In the table that follows, 11 point defects in crystals that contain sulfur are listed together with their defect formation energy and maximum gap near the Fermi level, as calculated with PBEsol in VASP 6.6.1.

```
crystal     crystal structure                                                                                      defect  defect formation energy (eV)  max. gap near the Fermi level (eV)
VSO5                     P4/n                                                            H interstitial, cell of 29 atoms                          -0.2                                 2.0
Ga6Te3SeS2                  –                                                   Te-on-S antisite, sheet, cell of 36 atoms                           0.4                                 1.1
Zn3HgS4                 P-4m2  Hg-on-Zn antisite (site 1 of 2), +1.2% biaxial strain in the (001) plane, cell of 32 atoms                           1.4                                 1.0
Cd10Se9S                   Cm                                                           Se interstitial, cell of 41 atoms                           1.5                                 0.3
Ge2TeS                     Pm                                                                 S vacancy, cell of 31 atoms                           1.8                                 0.2
LaCuSO                 P4/nmm                     H interstitial, +1% biaxial strain in the (001) plane, cell of 33 atoms                           2.1                                 1.4
PtSeS                       –                                                   Pt-on-S antisite, sheet, cell of 36 atoms                           2.3                                 1.4
CrAuS2                   R-3m                                                                 S vacancy, cell of 31 atoms                           2.3                                 0.3
Cd5HgS6                  P3m1                                                   S vacancy (site 2 of 6), cell of 35 atoms                           2.6                                 0.8
Sr2SnS4                  Ama2                                                                Sn vacancy, cell of 27 atoms                           3.4                                 1.2
Na6S2ClO8F              Fm-3m                                                          Cl-on-S antisite, cell of 36 atoms                           9.5                                 3.0
```

For these crystals, knowledge of the maximum gap near the Fermi level gives no clear indication of the defect formation energy. Among the crystals listed, the Cl-on-S antisite in Na6S2ClO8F has the largest maximum gap near the Fermi level, at 3.0 eV, whereas the smallest maximum gap near the Fermi level, 0.2 eV, belongs to the S vacancy in Ge2TeS.

Energies are given for neutral defects. The pure elements serve as the reservoirs with which atoms are exchanged.